Here we compare 18 crystals that contain nickel in terms of their formation energy, mean nearest-neighbour distance, density of states near the Fermi level and density. The values were computed with r2SCAN, using VASP.

| crystal | formation energy (eV/atom) | mean nearest-neighbour distance (Å) | DOS within 0.2 eV of the Fermi level (states/eV per atom) | density (g/cm³) |
|---|---|---|---|---|
| ThNi2H2 (P6/mmm) | −0.40 | 1.8988 | 0.5 | 10.328 |
| In2NiO4 (I4/mmm) | −1.22 | 1.9712 | 0.1 | 7.294 |
| Ni2PbO3 (Cmmm) | −0.95 | 2.0000 | 0.4 | 7.649 |
| NiPtSi2 (Pmc2_1) | −0.58 | 2.3168 | 0.2 | 9.555 |
| CoNiGe2 (Pmn2_1) | −0.20 | 2.3172 | 0.3 | 8.361 |
| NiPtSi2 (P4mm) | −0.46 | 2.3441 | 0.2 | 9.847 |
| Ni2Mo2SiGe3 (Pm) | −0.10 | 2.4016 | 0.6 | 7.847 |
| CoNi3 (P6_3/mmc) | 0.01 | 2.4569 | 1.3 | 9.212 |
| Al4CoNi2Pt (P4/mmm) | −0.72 | 2.4962 | 0.4 | 8.104 |
| MnNi6Pd (P4/mmm) | −0.08 | 2.5177 | 0.9 | 9.254 |
| In2Ni3Cu3 (Pmm2) | −0.04 | 2.5469 | 0.5 | 9.383 |
| Al4NiPt2Ir (Cmmm) | −0.93 | 2.5523 | 0.3 | 11.517 |
| TlNi2Se2 (I4/mmm) | −0.31 | 2.5609 | 0.9 | 7.917 |
| HfNi2 (cubic Laves) | −0.47 | 2.5636 | 0.6 | 12.194 |
| Ni3Cu3Sn2 (Pm) | −0.05 | 2.5864 | 0.5 | 9.505 |
| NiRu2Mo (P-6m2) | 0.16 | 2.5912 | 1.3 | 11.001 |
| Mn4Ga5Ni (P4/mmm) | −0.25 | 2.6147 | 0.5 | 7.859 |
| InNi2Au (F-43m) | 0.03 | 2.6734 | 0.6 | 12.113 |

As a rule, crystals with a higher density of states near the Fermi level also tend to have a higher formation energy, though the tendency is not strict. The tendency breaks down for TlNi2Se2 and In2Ni3Cu3: TlNi2Se2 has the higher density of states near the Fermi level of the two (0.9 states/eV per atom against 0.5 states/eV per atom), yet its formation energy (−0.31 eV/atom) is lower than that of In2Ni3Cu3 (−0.04 eV/atom). For the 4 crystals that contain platinum, the formation energy averages −0.67 eV/atom. The other crystals in the table average −0.28 eV/atom. Calculations of this kind do not tell us whether all of these crystals can be made, and some of them exist only on paper.